For 11 crystals of three elements, the net spin moments per atom listed here were calculated with LDA, using FLEUR. The structures used here had been relaxed beforehand with PBEsol. The mean atomic mass in the table is not a result of the calculations but follows from the formula.

\begin{tabular}{lrrr}
\hline
crystal & structure & net moment per atom (μB) & mean atomic mass (u) \\
\hline
Gd2Se2O & Pnma & 2.8 & 97.7 \\
MgMn3Te4 & P-43m & 1.9 & 87.4 \\
CoNi2Pd & P2/m & 0.8 & 70.7 \\
Co2CuAg & Cm & 0.8 & 72.3 \\
CoCu2Ag & Pmm2 & 0.4 & 73.5 \\
CoNi2Pt12 & I4/m & 0.3 & 167.8 \\
NiPd2Rh & Pmm2 & 0.2 & 93.6 \\
SrCo2As2 & I4/mmm & 0.1 & 71.1 \\
CoCu9Pt2 & P4/mmm & 0.1 & 85.1 \\
Co3Pb2S2 & R-3m & 0.0 & 93.6 \\
Ni3AgC & Pm-3m & 0.0 & 59.2 \\
\hline
\end{tabular}

For the 7 crystals that contain cobalt, the net spin moment per atom averages 0.4 μB, whereas the other crystals average 1.2 μB. Here the mean atomic mass and the net spin moment per atom appear to vary independently of each other.